**Crystals of space group P4_2/mnm that contain fluorine and their calculated lattice parameter a and density**

The table lists the lattice parameter a and density of 6 crystals of space group P4_2/mnm that contain fluorine, calculated with PBE in the unnamed code. The column for mean atomic mass is derived from the formula and does not depend on the calculations.

```json
[
  {"crystal": "Li2TiF6", "mean atomic mass (u)": 19.53, "a (Å)": 4.719, "density (g/cm³)": 2.9},
  {"crystal": "Li2MnF6", "mean atomic mass (u)": 20.31, "a (Å)": 4.657, "density (g/cm³)": 3.1},
  {"crystal": "MgF2", "mean atomic mass (u)": 20.77, "a (Å)": 4.698, "density (g/cm³)": 3.0},
  {"crystal": "Li2MoF6", "mean atomic mass (u)": 24.87, "a (Å)": 4.741, "density (g/cm³)": 3.5},
  {"crystal": "ZnF2", "mean atomic mass (u)": 34.46, "a (Å)": 4.801, "density (g/cm³)": 4.7},
  {"crystal": "CdF2", "mean atomic mass (u)": 50.14, "a (Å)": 5.201, "density (g/cm³)": 5.2}
]
```

- The lattice parameter a of CdF2, 5.201 Å, is the largest lattice parameter a in the set. At the other end lies Li2MnF6, with 4.657 Å.
- The data show a tendency for the lattice parameter a to be larger in crystals whose mean atomic mass is higher.
- Li2MnF6 and Li2TiF6 run counter to this trend. The mean atomic mass is 20.31 u for Li2MnF6 and 19.53 u for Li2TiF6, whereas the lattice parameter a is 4.657 Å and 4.719 Å, so that the lattice parameter a of Li2MnF6 is smaller despite its higher mean atomic mass.
- Separating the 3 crystals that contain lithium from the others gives mean lattice parameter a values of 4.706 Å and 4.900 Å, respectively.